This page collects calculated maximum atomic spin moment and density of states near the Fermi level for 13 point defects in crystals that contain cobalt. The calculations used WC as implemented in FLEUR. Structure relaxation was done earlier, with PBEsol.

| crystal | crystal structure | defect | max. spin moment of an atom (μB) | DOS within 0.4 eV of the Fermi level (states/eV per atom) |
|---|---|---|---|---|
| Fe5Co4Ni | Cmmm | 20% Mn | 3.084 | 0.833 |
| Fe3Co2Ni7 | Pmmm | 14.3% Au | 2.817 | 0.888 |
| Fe3Co2Ni | P4/mmm | Co-on-Ni antisite, cell of 24 atoms | 2.735 | 0.993 |
| Fe6Co5Ni | Pmmm | 16.7% Cu | 2.733 | 0.780 |
| MnCo4Ni3 | P-4m2 | 25% Fe | 2.692 | 1.236 |
| MnCoP | Pnma | 25% B | 2.589 | 0.695 |
| FeCo2Ni | P4/mmm | 25% Zn | 2.555 | 1.103 |
| FeCoB | Ima2 | 25% C | 1.868 | 0.862 |
| CoPt | R-3m | 6.25% Zn | 1.854 | 1.091 |
| Co2Pd | I4/mmm | 20% Cu | 1.735 | 0.986 |
| Co | hcp | Re-doped, cell of 36 atoms | 1.654 | 1.060 |
| CoCu3 | Cmcm | 16.7% Au | 1.649 | 0.725 |
| CoCu4 | C2/m | 12.5% Ni | 1.469 | 0.790 |

In this set, the density of states near the Fermi level does not follow the maximum atomic spin moment in any clear way.